### Computed lattice parameter c and mean nearest-neighbour distance of crystals of space group Cmmm

Below are the lattice parameter c and mean nearest-neighbour distance of 8 crystals of space group Cmmm. Every value was computed with LDA+U using SIESTA.

\begin{tabular}{lrr}
\hline
crystal & c (Å) & mean nearest-neighbour distance (Å) \\
\hline
Ba3ZrHf2O9 & 4.132 & 2.2311 \\
Ba3ZrSn2O9 & 4.140 & 2.2246 \\
Ba3Ti2SnO9 & 4.024 & 2.1430 \\
Sr3Ti2SnO9 & 3.948 & 2.0984 \\
MnPbO4 & 3.160 & 1.9314 \\
GeSnO4 & 3.082 & 1.9285 \\
TiGeO4 & 2.917 & 1.9137 \\
MnSnO4 & 3.071 & 1.9116 \\
\hline
\end{tabular}

Broadly speaking, crystals whose mean nearest-neighbour distance is larger mostly have a larger lattice parameter c too. Comparing Ba3ZrHf2O9 and Ba3ZrSn2O9 shows an exception. The mean nearest-neighbour distance is larger for Ba3ZrHf2O9 (2.2311 Å) than for Ba3ZrSn2O9 (2.2246 Å). The lattice parameter c, however, is smaller for Ba3ZrHf2O9 (4.132 Å) than for Ba3ZrSn2O9 (4.140 Å). Of all the entries, Ba3ZrHf2O9 comes out with the largest mean nearest-neighbour distance (2.2311 Å) and MnSnO4 with the smallest mean nearest-neighbour distance (1.9116 Å).